Calculated band gaps of crystals of three elements

We calculate the band gaps of 7 crystals of three elements with PBE in ABINIT, and the following table reports the results. The crystal structures used here come from an earlier relaxation with PBEsol. We derive the mean atomic mass from the formula alone, not from the calculations.

```
crystal  structure  band gap (eV)  mean atomic mass (u)
Al5PtW2     P4/mmm          0.000                 87.21
HfTaSi4       F222          0.000                 78.63
Ga2AsP          Cm          0.982                 61.34
KYS2          R-3m          2.287                 48.03
TiTaB4      P6/mmm          0.000                 45.34
Al3InN4       P3m1          1.414                 31.47
ZnSiO3        R-3c          2.609                 28.29
```

A higher mean atomic mass tends to go with a smaller band gap in this table. Compare Ga2AsP with TiTaB4. The mean atomic mass of Ga2AsP is higher (61.34 u against 45.34 u), while its band gap is larger (0.982 eV against 0.000 eV).

Band gaps calculated with PBE are usually smaller than measured ones.